Worked example: change in volume per atom and distance to the site's neighbours of point defects in crystals that contain nitrogen

The change in volume per atom and distance to the site's neighbours of 10 point defects in crystals that contain nitrogen were calculated with LDA. The program was the unnamed code. The results are in the table.

| crystal | crystal structure | defect | change in volume (%) | mean distance to neighbours (Å) |
|---|---|---|---|---|
| Ga2InN3 | P3m1 | Ge-doped, cell of 36 atoms | -1.853 | 1.8508 |
| Al2Ga4PN5 | P3m1 | Zn-doped, cell of 48 atoms | 0.033 | 2.0185 |
| Ga5AsP2N2 | R3m | C-doped, cell of 30 atoms | -0.356 | 2.0440 |
| ZrHf2Ti2N5 | R3m | Ta-doped, cell of 40 atoms | -0.657 | 2.1928 |
| Hf3MoN4 | Pmn2_1 | 16.7% Nb | -1.223 | 2.1974 |
| NbN | WC type | 12.5% Zn | -0.659 | 2.2496 |
| Ga4PN3 | P-43m | Se-doped, cell of 32 atoms | 4.569 | 2.4178 |
| InN | wurtzite | 12.5% Si | 7.613 | 2.4285 |
| Hf3TaNb2N6 | P3m1 | 16.7% S | 7.250 | 2.5508 |
| Zr2SN2 | P6_3/mmc | P-doped, cell of 40 atoms | 0.202 | 2.9368 |

As a rule, the change in volume per atom is larger in the crystals whose distance to the site's neighbours is larger. The rule is not strict. Hf3MoN4 with 16.7% Nb has a larger distance to the site's neighbours than Zn-doped Al2Ga4PN5 (2.1974 Å against 2.0185 Å). Yet its change in volume per atom is smaller: -1.223 % against 0.033 %.